**Current results on maximum zone-centre phonon frequency without LO shift, mean nearest-neighbour distance and product of resistivity and mean free path for crystals of two elements**

This report covers 8 crystals of two elements. For each of them I calculated the maximum zone-centre phonon frequency without LO shift, mean nearest-neighbour distance and product of resistivity and mean free path with PBEsol in VASP, and the table gives the values.

| crystal | structure | max. phonon at Γ, no LO shift (cm⁻¹) | mean nearest-neighbour distance (Å) | resistivity × mean free path (×10⁻¹⁶ Ω m²) |
|---|---|---|---|---|
| CoCu | WC type | 276.8 | 2.46 | 6.1 |
| WSi | WC type | 411.9 | 2.51 | 17.9 |
| PtSi | Pmma | 279.8 | 2.53 | 11.2 |
| NiMo2 | P-3m1 | 236.4 | 2.63 | 5.9 |
| TiMo3 | P4/mmm | 309.8 | 2.70 | 6.6 |
| ZnAu3 | Cmmm | 178.8 | 2.81 | 10.0 |
| YAu | CsCl type | 104.9 | 3.07 | 11.7 |
| YPb3 | Cu3Au type | 124.0 | 3.40 | 10.0 |

As far as I can see, the maximum zone-centre phonon frequency without LO shift tends to run against the mean nearest-neighbour distance: where the mean nearest-neighbour distance is larger, the maximum zone-centre phonon frequency without LO shift is usually lower. The trend fails for TiMo3 and CoCu. TiMo3 leads in mean nearest-neighbour distance, 2.70 Å to 2.46 Å, and yet its maximum zone-centre phonon frequency without LO shift of 309.8 cm⁻¹ is higher than the 276.8 cm⁻¹ of CoCu.